**Calculated surface energy and mean nearest-neighbour distance of films with (110) faces**

The table lists the surface energy and mean nearest-neighbour distance of 12 films with (110) faces, calculated with WC in SIESTA.

| crystal | crystal structure | film | surface energy (J/m²) | mean nearest-neighbour distance (Å) |
|---|---|---|---|---|
| FeNi(110) | P4/mmm | 5.2 Å | 3.07 | 2.45 |
| NiCu(110) | P4/mmm | 3.5 Å | 2.52 | 2.39 |
| NbBO4(110) | I4_1/amd | 8.7 Å | 1.57 | 1.58 |
| ScInN2(110) | P4/mmm | 4.6 Å | 1.08 | 2.19 |
| SrF2(110) | fluorite | 10.4 Å | 0.70 | 2.44 |
| CuSn4(110) | Ccce | 11.1 Å | 0.65 | 2.68 |
| SrTe(110) | rock salt | 4.8 Å | 0.58 | 3.14 |
| CuInS2(110) | I-42d | 7.9 Å | 0.55 | 2.31 |
| BaSrO2(110) | P4/mmm | 10.9 Å | 0.48 | 2.53 |
| SnS(110) | Pnma | 7.5 Å | 0.43 | 2.65 |
| GaBi(110) | zinc blende | 9.1 Å | 0.42 | 2.75 |
| K2IBr(110) | P4/mmm | 5.9 Å | 0.16 | 3.36 |

Of the crystals in the table, K2IBr(110) has the largest mean nearest-neighbour distance (3.36 Å) and NbBO4(110) has the smallest mean nearest-neighbour distance (1.58 Å). There is a general trend in the table. When the mean nearest-neighbour distance is larger, the surface energy is in most cases lower. The trend does not hold for FeNi(110) and ScInN2(110). Although FeNi(110) has the larger mean nearest-neighbour distance, 2.45 Å compared with 2.19 Å, its surface energy of 3.07 J/m² is higher than that of ScInN2(110), 1.08 J/m².